Band gap and lattice parameter a in a set of crystals of space group R3 that contain chlorine

The table below lists the band gap and lattice parameter a of 8 crystals of space group R3 that contain chlorine, calculated with rev-vdW-DF2 in VASP. The mean atomic mass in the table is not a calculated result but follows directly from the chemical formula.

<table>
<tr><th>crystal</th><th>band gap (eV)</th><th>mean atomic mass (u)</th><th>a (Å)</th></tr>
<tr><td>CuAuReCl6</td><td>0.2</td><td>73.27</td><td>6.331</td></tr>
<tr><td>LiAuWCl6</td><td>0.0</td><td>66.72</td><td>6.399</td></tr>
<tr><td>TiPbCl6</td><td>2.0</td><td>58.47</td><td>6.774</td></tr>
<tr><td>FeRuCl6</td><td>0.0</td><td>46.20</td><td>5.991</td></tr>
<tr><td>VCrCl6</td><td>0.0</td><td>39.45</td><td>5.989</td></tr>
<tr><td>ScFeCl6</td><td>0.6</td><td>39.19</td><td>6.181</td></tr>
<tr><td>ScAlCl6</td><td>3.6</td><td>35.58</td><td>6.154</td></tr>
<tr><td>Cr2Cl3F3</td><td>1.4</td><td>33.42</td><td>5.600</td></tr>
</table>

The data suggest that lattice parameter a and mean atomic mass are linked, in the sense that a higher mean atomic mass is mostly found together with a larger lattice parameter a. The trend does not hold for all pairs. The lattice parameter a of TiPbCl6 is larger than that of CuAuReCl6 (6.774 Å against 6.331 Å), but its mean atomic mass is lower (58.47 u against 73.27 u). ScFeCl6 and FeRuCl6 also depart from the tendency. The lattice parameter a of ScFeCl6 is larger (6.181 Å compared with 5.991 Å), but its mean atomic mass is lower, at 39.19 u against 46.20 u for FeRuCl6. The crystals TiPbCl6 and Cr2Cl3F3 mark the two ends of the range in lattice parameter a, with 6.774 Å and 5.600 Å, respectively.